For each of 13 films that contain carbon, the following table gives the work function and density of states near the Fermi level as calculated with rev-vdW-DF2 in CP2K 2026.2. For every crystal, the structure entering these calculations had first been relaxed with r2SCAN.

| crystal | crystal structure | film | work function (eV) | DOS within 0.2 eV of the Fermi level (states/eV per atom) |
|---|---|---|---|---|
| Si3Ge2C(11-20) | P3m1 | 7.3 Å | 4.8 | 0.17 |
| TaNbCN(11-20) | P3m1 | 7.4 Å | 4.5 | 0.63 |
| WMo2C3(010) | Cm | 8.7 Å | 4.5 | 0.42 |
| Nb2PC(11-20) | P6_3/mmc | 8.2 Å | 4.4 | 0.63 |
| TaC(110) | zinc blende | 5.1 Å | 4.3 | 0.26 |
| HfTiNbC3(110) | I4mm | 8.9 Å | 4.2 | 0.24 |
| Hf2SiC(100) | Imm2 | 9.3 Å | 4.1 | 0.73 |
| Ta2C(11-20) | CdI2 type | 7.7 Å | 3.9 | 0.62 |
| TaNbC(11-20) | P3m1 | 6.2 Å | 3.8 | 0.93 |
| Ti3CN2(010) | Cmmm | 12.7 Å | 3.7 | 0.37 |
| HfTaNbC3(010) | Imm2 | 6.7 Å | 3.6 | 0.28 |
| Hf2TiCN2(11-20) | P3m1 | 9.5 Å | 3.5 | 0.39 |
| Ta2CN(110) | Cmc2_1 | 12.4 Å | 3.3 | 0.47 |

Of all entries, Si3Ge2C(11-20) has the lowest density of states near the Fermi level at 0.17 states/eV per atom, whereas TaNbC(11-20) reaches 0.93 states/eV per atom, the highest density of states near the Fermi level listed. Here the density of states near the Fermi level and the work function appear to be largely unrelated.